**The maximum atomic spin moment, distance to the site's neighbours, change in volume per atom and gap between filled and empty levels of point defects in crystals that contain oxygen**

The table below gives the maximum atomic spin moment, distance to the site's neighbours, change in volume per atom and gap between filled and empty levels of 19 point defects in crystals that contain oxygen, calculated with r2SCAN in the unnamed plane-wave code.

| crystal | crystal structure | defect | max. spin moment of an atom (μB) | mean distance to neighbours (Å) | change in volume (%) | gap between filled and empty levels (eV) |
|---|---|---|---|---|---|---|
| SiO2 | P4_12_12 | 25% Fe | 3.10 | 1.774 | -1.27 | 0.87 |
| CsBe2BO3F2 | R32 | Cl-doped, cell of 36 atoms | 0.14 | 1.793 | 3.23 | 0.16 |
| Al2O3 | C2/m | Zn-doped, cell of 40 atoms | 0.18 | 1.899 | 1.18 | 0.00 |
| LiTaO3 | R3c | Ni-doped, cell of 40 atoms | 0.19 | 1.901 | -2.20 | 0.00 |
| TiO2 | I4_1/amd | Cu-doped, cell of 54 atoms | 0.51 | 1.923 | -0.27 | 0.44 |
| SnSiO4 | Cmmm | Cr-doped, cell of 24 atoms | 1.75 | 1.928 | -3.12 | 0.53 |
| BeO | wurtzite | 6.25% P | 0.31 | 2.001 | 6.98 | 1.07 |
| La2Ti2O7 | Fd-3m | Nb-doped, cell of 44 atoms | 0.40 | 2.001 | 1.21 | 0.00 |
| MgZnO2 | P3m1 | 5.56% N | 0.56 | 2.002 | 0.34 | 0.76 |
| In2Si2O7 | C2/m | Ge-doped, cell of 33 atoms | 0.27 | 2.115 | -1.03 | 0.40 |
| YPO4 | I4_1/amd | F-doped, cell of 36 atoms | 0.12 | 2.125 | 1.86 | 2.18 |
| AlGaBi2O6 | R3 | Ti-doped, cell of 40 atoms | 0.71 | 2.163 | -1.83 | 0.95 |
| Ta2O5 | Cmmm | Y-doped, cell of 28 atoms | 0.33 | 2.227 | 2.60 | 0.00 |
| Sc2GaInO6 | R3 | Cd-doped, cell of 40 atoms | 0.12 | 2.228 | 2.48 | 0.00 |
| BiFeO3 | R3c | P-doped, cell of 30 atoms | 3.75 | 2.253 | 4.87 | 0.00 |
| ScAlBi2O6 | R3 | 25% Cd | 0.21 | 2.389 | -3.40 | 0.35 |
| BaCaW2O8 | I-4 | Y-doped, cell of 48 atoms | 0.15 | 2.434 | -1.19 | 0.00 |
| CaO | rock salt | 3.7% Ge | 0.85 | 2.653 | 3.51 | 0.00 |
| SrTiO3 | I4/mcm | Rh-doped, cell of 40 atoms | 2.28 | 2.744 | -1.08 | 1.19 |

Of the crystals listed, BeO with 6.25% P has the largest change in volume per atom (6.98 %) and ScAlBi2O6 with 25% Cd the smallest change in volume per atom (-3.40 %). Judged from this table, change in volume per atom and gap between filled and empty levels are not related in any obvious manner.